### Films with (001) faces: density of states near the Fermi level and work function

Listed are 12 films with (001) faces together with their density of states near the Fermi level and work function. The numbers come from calculations with optB88-vdW, run in CP2K. The geometries used here come from an earlier relaxation with PBE, not with the method that produced the tabulated values.

\begin{tabular}{lrrrr}
\hline
crystal & crystal structure & film & DOS within 0.2 eV of the Fermi level (states/eV per atom) & work function (eV) \\
\hline
NbPS(001) & Immm & 18.0 Å & 0.42 & 5.4 \\
Ge3Se2O4(001) & – & 9 Å, Se at the surface & 0.36 & 5.1 \\
Ge3S2O4(001) & – & 9 Å, S at the surface & 0.08 & 4.8 \\
PdSi(001) & P2\_13 & 7.3 Å & 0.33 & 4.7 \\
TiWO4(001) & P2\_1/c & 7.5 Å & 0.42 & 4.6 \\
Ta2C(001) & Fd-3m & 6.6 Å & 0.69 & 4.4 \\
PtBiTe(001) & P2\_13 & 13.5 Å & 0.41 & 4.4 \\
ZrC(001) & rock salt & 9.4 Å & 0.18 & 4.4 \\
TiGe2(001) & Fddd & 11.0 Å & 0.78 & 4.3 \\
Mo(001) & bcc & 9.5 Å & 0.91 & 4.1 \\
Ti5Te4(001) & I4/m & 5.6 Å & 1.00 & 4.1 \\
CaSi(001) & Cmcm & 5.8 Å & 1.10 & 3.7 \\
\hline
\end{tabular}

There is a general tendency for a higher density of states near the Fermi level to go with a smaller work function. Do not expect it to hold for every pair. The trend does not hold for NbPS(001) compared with ZrC(001). Although NbPS(001) has the higher density of states near the Fermi level, 0.42 states/eV per atom against 0.18 states/eV per atom, its work function of 5.4 eV is larger than the 4.4 eV of ZrC(001). If you separate out the 3 crystals that contain oxygen, their mean work function comes to 4.8 eV. The remaining crystals have a mean of 4.4 eV.